Mean nearest-neighbour distance and Young's modulus of crystals that contain hafnium

For 7 crystals that contain hafnium, the table reports the mean nearest-neighbour distance and Young's modulus, computed at the PBE level in VASP 6.6.1.

```
crystal	mean nearest-neighbour distance (Å)	Young's modulus (GPa)
Ba4ZrHfSn2O12 (I4/mmm)	2.266	229.53
ZrHf3O8 (P1)	2.083	247.22
Rb2HfCl6 (Fm-3m)	2.732	13.00
HfNiO3 (R-3)	2.047	176.53
Hf2Si (R-3m)	2.604	98.33
Ca2ZrHfS6 (R3)	2.600	69.48
CsRbHfCl6 (F-43m)	2.747	11.86
```

Across the table, the mean nearest-neighbour distance mostly falls as the Young's modulus rises, though not in every case. One case that departs from this is Ba4ZrHfSn2O12, whose Young's modulus of 229.53 GPa exceeds the 176.53 GPa of HfNiO3, while its mean nearest-neighbour distance of 2.266 Å is larger than the 2.047 Å of HfNiO3.